## Table of volume per atom and minimum direct gap for crystals of space group P-4m2 that contain sulfur

For each of 11 crystals of space group P-4m2 that contain sulfur, the table gives volume per atom and minimum direct gap. Values are results of PBEsol calculations carried out with VASP 6.6.1.

```
crystal  volume per atom (Å³)  minimum direct gap (eV)
Cd3HgS4                24.981                    0.561
MgPbS2                 28.136                    1.781
MgCdS2                 23.611                    2.030
Ca2SeS                 32.295                    3.070
Cd6SeS5                25.352                    0.855
ZrHf3S8                19.745                    0.573
MgHgS2                 23.912                    1.077
ScCuS2                 20.320                    1.766
CdPbS2                 29.483                    1.307
Be2SeS                 15.511                    2.539
MgZnS2                 20.840                    2.550
```

At the upper end of the minimum direct gap range is Ca2SeS with 3.070 eV. At the lower end is Cd3HgS4 with 0.561 eV. No clear dependence of the volume per atom on the minimum direct gap can be read from the table.